Below you find the surface energy, minimum direct gap and electron affinity for 12 films with (001) faces. The numbers are calculated values. We used PBE in VASP.

```
crystal       crystal structure    film  surface energy (J/m²)  minimum direct gap (eV)  electron affinity (eV)
MgF2(001)                  Pa-3   7.5 Å                    0.8                      5.4                     2.8
CsCl(001)             rock salt  14.2 Å                    0.1                      4.6                     1.1
Na3HF2(001)                C2/m  19.0 Å                    0.4                      3.9                     0.8
PbCO3(001)                 Pnma  17.1 Å                    0.2                      3.2                     2.6
YTaO4(001)                 P2_1  10.8 Å                    1.7                      2.7                     1.1
AgCl(001)             rock salt   8.4 Å                    0.1                      2.5                     4.4
MgZnO2(001)            I4_1/amd   4.3 Å                    0.7                      2.5                     3.5
HfSnO4(001)              P2_1/c   8.1 Å                    1.4                      2.2                     4.3
MgTiN2(001)                Pnma   7.1 Å                    1.4                      1.7                     2.8
Ag2SO4(001)                Fddd  12.3 Å                    0.3                      1.4                     4.9
GeSnO4(001)              P2_1/c   7.5 Å                    1.2                      0.9                     6.6
Sc2InN3(001)               Immm   9.7 Å                    2.4                      0.7                     3.0
```

In most cases a larger electron affinity goes with a smaller minimum direct gap. Compare MgF2(001) with YTaO4(001). The electron affinity is 2.8 eV for MgF2(001) and 1.1 eV for YTaO4(001). By the tendency, you would expect the opposite of what we find: the minimum direct gap of MgF2(001) is larger, 5.4 eV against 2.7 eV.